# Band gap, net spin moment per atom, formation energy and volume per atom across crystals of space group P3m1 that contain sulfur

The table lists band gap, net spin moment per atom, formation energy and volume per atom for 7 crystals of space group P3m1 that contain sulfur, calculated with PBE in VASP.

| crystal | band gap (eV) | net moment per atom (μB) | formation energy (eV/atom) | volume per atom (Å³) |
|---|---|---|---|---|
| LaGd3S6 | 1.19 | 2.1 | -2.0324 | 24.8 |
| MnCdS2 | 0.53 | 1.2 | -0.5706 | 24.1 |
| MnCd2SeS2 | 0.36 | 0.8 | -0.5665 | 25.9 |
| MnZnS2 | 0.25 | 1.2 | -0.6532 | 21.3 |
| NaNiCuS2 | 0.00 | 0.2 | -0.5130 | 16.9 |
| NaCoCuS2 | 0.00 | 0.5 | -0.4808 | 17.2 |
| Mn2BeSeS2 | 0.00 | 1.6 | -0.5401 | 20.4 |

As a rule, the band gap is smaller in crystals whose formation energy is higher. MnCdS2 and MnZnS2 break the pattern. Formation energy: -0.5706 eV/atom for MnCdS2, -0.6532 eV/atom for MnZnS2. Band gap: 0.53 eV for MnCdS2, 0.25 eV for MnZnS2, so the band gap of MnCdS2 is larger.